# Point defects in crystals that contain tellurium: maximum shift of a host atom and outward shift of the neighbours

The table lists the maximum shift of a host atom and outward shift of the neighbours of 12 point defects in crystals that contain tellurium, calculated with PBE in Quantum ESPRESSO.

| crystal | crystal structure | defect | max. shift of a host atom (Å) | mean outward shift of neighbours (Å) |
|---|---|---|---|---|
| FeTe2 | Pnnm | Fe vacancy, cell of 23 atoms | 0.063 | 0.033 |
| CdTe | zinc blende | Cd-on-Te antisite, cell of 32 atoms | 0.063 | 0.063 |
| Cs4CdHgTe2 | R-3m | Cd-on-Hg antisite, −2% biaxial strain in the (0001) plane, cell of 32 atoms | 0.012 | 0.011 |
| Sc2TeSe2 | – | Se vacancy (6-fold site), sheet, cell of 34 atoms | 0.079 | 0.047 |
| MgZnCd2Te4 | I-4 | Mg vacancy, cell of 31 atoms | 0.190 | -0.190 |
| GeBi2Te4 | – | Te vacancy (3-fold site), sheet, cell of 27 atoms | 0.143 | -0.085 |
| Zn6Te2Se3S | P3m1 | Zn vacancy (site 5 of 6), cell of 35 atoms | 0.190 | 0.098 |
| PtTe | R-3m | Pt vacancy, −1% biaxial strain in the (0001) plane, cell of 27 atoms | 0.470 | -0.442 |
| Ge4TeSe2S | R3m | Ge vacancy (site 4 of 4), cell of 31 atoms | 0.459 | 0.103 |
| Zn4CdTeS4 | R3m | Te-on-S antisite (site 4 of 4), cell of 30 atoms | 0.280 | 0.215 |
| AgAuTe4 | P2/c | Ag vacancy, cell of 23 atoms | 0.205 | -0.068 |
| Pb4Te2SeS | C2/m | S-on-Se antisite, cell of 32 atoms | 0.069 | -0.062 |

The outward shift of the neighbours ranges from -0.442 Å for the Pt vacancy in PtTe to 0.215 Å for the Te-on-S antisite in Zn4CdTeS4. No correlation between maximum shift of a host atom and outward shift of the neighbours can be identified from these values. Averaged over the 4 crystals that contain sulfur, the outward shift of the neighbours is 0.088 Å. The other crystals average -0.079 Å.